# Crystals of four elements compared by net spin moment per atom and formation energy

The table below lists 11 crystals of four elements with their net spin moment per atom and formation energy, all of them calculated with PBE+U in VASP.

```
crystal              net moment per atom (μB)  formation energy (eV/atom)
Gd2Al2Pt6P (Amm2)                         0.0                       −1.06
Mg2AlCoO5 (Ima2)                          0.0                       −2.57
SrGdMn2O5 (I4/mmm)                        0.2                       −2.76
Li3TiNi3O8 (C2/c)                         0.2                       −1.91
Li4Cr3Ni3O12 (F222)                       0.5                       −1.75
NaNbCrO5 (C2/c)                           0.2                       −2.46
Ni4W3MoO16 (C2)                           0.0                       −1.89
Rb2TiNi3F12 (R-3m)                        0.1                       −2.92
Li2CrBeO4 (C222_1)                        0.2                       −2.40
Gd4CdCoS8 (F-43m)                         2.2                       −1.78
ZnCo2Ni9O16 (P-4m2)                       0.0                       −1.16
```

- Gd2Al2Pt6P comes out with the highest formation energy in the table, −1.06 eV/atom, while Rb2TiNi3F12 has the lowest, −2.92 eV/atom.
- Sorting by formation energy leaves the net spin moments per atom scattered, so for this set there is no clear link between them.
- The formation energy of Li4Cr3Ni3O12 is −1.75 eV/atom and that of Gd4CdCoS8 is −1.78 eV/atom, about the same. Their net spin moments per atom, though, come out quite different: 0.5 μB and 2.2 μB.

These calculations don't tell us whether all of these crystals can actually be made, and some of them exist only on paper.